**Distance to the site's neighbours, maximum gap near the Fermi level and change in volume per atom computed for germanium-doped crystals**

Listed below are 9 germanium-doped crystals with their distance to the site's neighbours, maximum gap near the Fermi level and change in volume per atom, as calculated with r2SCAN+rVV10 in the unnamed code.

| crystal | crystal structure | defect | mean distance to neighbours (Å) | max. gap near the Fermi level (eV) | change in volume (%) |
|---|---|---|---|---|---|
| ZnTe | wurtzite | Ge-doped, cell of 36 atoms | 2.85 | 1.150 | 1.662 |
| ZnS | P6_3mc | Ge-doped, cell of 36 atoms | 2.57 | 1.637 | 1.976 |
| Zn2AlCuS4 | I-42m | Ge-doped, cell of 40 atoms | 2.41 | 0.830 | 1.021 |
| ZnSnP2 | I-42d | Ge-doped, cell of 40 atoms | 2.35 | 1.331 | -1.223 |
| ScGa2InO6 | R3 | Ge-doped, cell of 40 atoms | 1.99 | 3.108 | -0.223 |
| AlGa5N6 | P3m1 | Ge-doped, cell of 48 atoms | 1.91 | 2.402 | 0.765 |
| AlIn3N4 | P-43m | Ge-doped, cell of 32 atoms | 1.90 | 0.662 | 0.861 |
| Y2C3N6 | C2/m | Ge-doped, cell of 33 atoms | 1.75 | 1.000 | 5.294 |
| CuCSN | R3m | Ge-doped, cell of 52 atoms | 1.67 | 1.529 | 1.131 |

Between the maximum gap near the Fermi level and the distance to the site's neighbours, the table revealed no consistent tendency. Averaged over the 4 crystals that contain zinc, the distance to the site's neighbours was 2.54 Å, and over the rest 1.84 Å. Ge-doped ZnTe showed the largest distance to the site's neighbours in the table (2.85 Å), while the smallest distance to the site's neighbours, 1.67 Å, was found for Ge-doped CuCSN.